## Values of maximum gap near the Fermi level and maximum shift of a host atom in point defects in crystals that contain silicon

For 16 point defects in crystals that contain silicon, the maximum gap near the Fermi level and maximum shift of a host atom given below were calculated with PBEsol using VASP.

```
crystal     crystal structure                                              defect  max. gap near the Fermi level (eV)  max. shift of a host atom (Å)
Si2GeSnO8                Immm          O vacancy (next to 2 Si), cell of 35 atoms                               2.260                            0.8
SnSiO4                     Pc           O vacancy (site 2 of 4), cell of 23 atoms                               2.976                            0.6
HfSi4GeN8                 I-4                    O interstitial, cell of 29 atoms                               2.480                            0.5
Si3Ge3N8                 Imm2                    N interstitial, cell of 29 atoms                               0.258                            0.5
ZnSiO3                    R32                 Si-on-Zn antisite, cell of 40 atoms                               2.034                            0.4
SiC                    P6_3mc          Si vacancy (site 1 of 2), cell of 31 atoms                               0.629                            0.3
Si3N4                    P31c    Si-on-N antisite (site 4 of 4), cell of 28 atoms                               2.185                            0.3
Si5SnC6                    C2    Si-on-C antisite (site 3 of 3), cell of 36 atoms                               0.749                            0.3
Si2GeSn3N8                 Pm           N vacancy (site 8 of 8), cell of 27 atoms                               0.676                            0.3
MgSiP2O8                 Amm2                    O interstitial, cell of 25 atoms                               2.441                            0.2
Si2GeN4                P2_1/m                   Ge interstitial, cell of 29 atoms                               2.628                            0.2
MgAg2SiS4                 I-4                  Si-on-S antisite, cell of 32 atoms                               0.397                            0.2
SiO2                   P3_121                   Li interstitial, cell of 28 atoms                               5.465                            0.2
SiGe2SnO8                Cmmm                        Ge vacancy, cell of 23 atoms                               1.927                            0.2
MgSiO3                   Pnma           O vacancy (3-fold site), cell of 39 atoms                               2.805                            0.1
Si5Ge                      Cm  Ge-on-Si antisite (site 5 of 10), cell of 36 atoms                               0.307                            0.0
```

Among the crystals listed, the Li interstitial in SiO2 has the largest maximum gap near the Fermi level, at 5.465 eV, and the N interstitial in Si3Ge3N8 the smallest maximum gap near the Fermi level, at 0.258 eV. No consistent trend connects the maximum shift of a host atom with the maximum gap near the Fermi level in this table. The 7 crystals that contain oxygen have a mean maximum gap near the Fermi level of 2.844 eV. For the others, the mean is 1.145 eV.